## Films with (10-11) faces: mean nearest-neighbour distance and density of states near the Fermi level

Calculated values (PBEsol, SIESTA) of the mean nearest-neighbour distance and density of states near the Fermi level are listed for 13 films with (10-11) faces.

| crystal | crystal structure | film | mean nearest-neighbour distance (Å) | DOS within 0.2 eV of the Fermi level (states/eV per atom) |
|---|---|---|---|---|
| LaGa2(10-11) | – | 9 Å, Ga at the surface | 2.7321 | 0.7 |
| Ag2Au(10-11) | CdI2 type | 4.8 Å | 2.8735 | 0.3 |
| Ni3S2(10-11) | – | 8 Å, Ni at the surface | 2.2057 | 0.6 |
| Re(10-11) | P6_3/mmc | 8.7 Å | 2.6447 | 0.8 |
| HfCu2P2(10-11) | P-3m1 | 8.6 Å | 2.3273 | 0.4 |
| Ag4Te3(10-11) | R-3m | 7.2 Å | 2.7400 | 0.6 |
| Li2La3Ga4(10-11) | – | 9 Å, Li at the surface | 2.7685 | 1.0 |
| CrNi2S2(10-11) | – | 8 Å, Cr at the surface | 2.2340 | 0.6 |
| La3Ga4Pd2(10-11) | – | 9 Å, Pd at the surface | 2.6847 | 0.9 |
| SrIn2(10-11) | P6_3/mmc | 7.6 Å | 3.1062 | 0.8 |
| VNi2S2(10-11) | – | 8 Å, V at the surface | 2.2300 | 0.8 |
| GeSb2Te2Se2(10-11) | R-3m | 7.1 Å | 2.7030 | 0.4 |
| La3Ga4Ag2(10-11) | – | 9 Å, Ag at the surface | 2.7339 | 0.9 |

Mean nearest-neighbour distance and density of states near the Fermi level appear unrelated in these data. The mean nearest-neighbour distance of LaGa2(10-11), 2.7321 Å, is close to that of GeSb2Te2Se2(10-11), 2.7030 Å. Their densities of states near the Fermi level, 0.7 states/eV per atom and 0.4 states/eV per atom, are not.